### Computed values of lattice parameter a and formation energy for crystals with the antifluorite structure

The following values of lattice parameter a and formation energy were computed for 9 crystals with the antifluorite structure. All calculations were performed with SevenNet-0 in SevenNet 0.13.0.

```
crystal	a (Å)	formation energy (eV/atom)
V2Ni	5.555	0.30
In2Sn	7.261	-0.01
Mg2Pb	6.925	-0.05
Ti2Ni	5.853	-0.17
Mg2Sn	6.815	-0.19
Al2Cu	5.768	-0.20
Al2Ni	5.629	-0.52
Rh2P	5.570	-0.72
Al2Pt	5.948	-0.95
```

If the crystals are sorted by formation energy, the values of lattice parameter a show no recognisable trend. The table may be divided into the 3 crystals that contain aluminium and the others. The mean formation energy is -0.56 eV/atom in the first group and -0.14 eV/atom in the second.